Below are density, volume per atom and lattice parameter c of 6 crystals of space group P4/nmm that contain fluorine. All values were calculated in Quantum ESPRESSO with LDA.

```
crystal  density (g/cm³)  volume per atom (Å³)  c (Å)
CaClF                3.3                 15.79   6.63
PbClF                7.6                 18.98   7.07
BaCuSF               5.9                 17.72   8.89
BaCuSeF              6.5                 19.04   8.95
BaCuTeF              6.8                 21.36   9.12
BaCdPF               5.9                 20.95   9.25
```

In most cases a crystal with a larger volume per atom also has a larger lattice parameter c. PbClF is an exception: its volume per atom is larger than that of BaCuSF (18.98 Å³ against 17.72 Å³), yet its lattice parameter c is smaller (7.07 Å against 8.89 Å). The mean lattice parameter c is 8.99 Å among the 3 crystals that contain copper and 7.65 Å among the others.